Each of the 9 crystals of space group Pnma below is given with its mean nearest-neighbour distance and minimum direct gap. These were calculated with r2SCAN+D3(BJ) in VASP.

| crystal | mean nearest-neighbour distance (Å) | minimum direct gap (eV) |
|---|---|---|
| SbSeI | 2.7921 | 1.7 |
| SbSBr | 2.6332 | 2.1 |
| AsPO4 | 1.5760 | 5.5 |
| HgS | 2.3745 | 2.3 |
| CS2 | 1.5478 | 3.3 |
| BiSCl | 2.7118 | 2.3 |
| Se2C | 1.6953 | 2.5 |
| BiTeBr | 3.0067 | 1.5 |
| Bi2S3 | 2.6540 | 1.7 |

Of these crystals, AsPO4 has the largest minimum direct gap, at 5.5 eV. BiTeBr has the smallest minimum direct gap, at 1.5 eV. Where the minimum direct gap is larger, the mean nearest-neighbour distance is mostly smaller. An exception is BiSCl. It has a larger minimum direct gap than SbSBr (2.3 eV and 2.1 eV), yet a larger mean nearest-neighbour distance (2.7118 Å and 2.6332 Å). Crystals that contain bismuth, 3 of them, have a mean minimum direct gap of 1.8 eV. The remaining ones have a mean of 2.9 eV.